# Table: formation energy, volume per atom and effective electron mass of crystals that contain carbon

Calculated formation energy, volume per atom and effective electron mass for 9 crystals that contain carbon are tabulated here. Method: PBEsol, program: VASP 6.6.1.

```
crystal	structure	formation energy (eV/atom)	volume per atom (Å³)	electron mass (mₑ)
SiCO4	C2	-1.96	13.47	3.485
TiSiCO6	P2	-2.27	13.36	2.460
HfSi6C7	R3m	-0.17	11.05	1.023
ZnCdC2O6	R-3	-1.46	10.36	0.711
SiCO4	C222_1	-1.92	10.20	0.566
BeAl2C2	P-3m1	0.22	9.82	0.376
Zn3Si2GeC3S3	P31m	-0.13	14.20	0.367
Si4GeSn3C8	R3m	0.32	12.55	0.319
Na4PdPtC4	P-3m1	0.05	18.02	0.170
```

Crystals with a higher formation energy mostly have a smaller effective electron mass. The comparison between HfSi6C7 and SiCO4 (C222_1) breaks the pattern. The formation energy is -0.17 eV/atom for HfSi6C7 and -1.92 eV/atom for SiCO4 (C222_1), but the effective electron mass of HfSi6C7, 1.023 mₑ, is larger than the 0.566 mₑ found for SiCO4 (C222_1).

Si4GeSn3C8 has the highest formation energy (0.32 eV/atom), TiSiCO6 the lowest (-2.27 eV/atom). Mean formation energy: -1.90 eV/atom for the 4 crystals that contain oxygen, 0.06 eV/atom for the rest. Calculations like these leave open whether each crystal can be made. A few have never existed outside of paper.